**Table: maximum zone-centre phonon frequency without LO shift and longitudinal speed of sound for crystals of space group Pmn2_1**

The table below gives the maximum zone-centre phonon frequency without LO shift and longitudinal speed of sound of 14 crystals of space group Pmn2_1, all calculated with MACE-MPA-0 in MACE.

```
crystal,"max. phonon at Γ, no LO shift (cm⁻¹)",longitudinal speed of sound (km/s)
CdTeO4,772,3.39
Li3SbO4,711,5.36
V2CoRuSi2,425,6.56
PtIrSi2,407,5.18
Li2ZnSnS4,389,4.59
MnRuP2,379,6.73
PdIrSi2,376,5.27
HfIr2MoSi2,367,5.23
Ti2Pt2SiGe,363,5.34
ZrIr2MoSi2,355,5.58
Pt2SiGe,355,4.36
VMnP2,304,6.35
TiNbSe4,252,4.33
Pb2SeS,203,2.92
```

The maximum zone-centre phonon frequency without LO shift ranges from 203 cm⁻¹ for Pb2SeS to 772 cm⁻¹ for CdTeO4. For this set, the maximum zone-centre phonon frequency without LO shift and the longitudinal speed of sound appear unrelated.

Whether each of these crystals can actually be made is not something these calculations show. Some are known only on paper.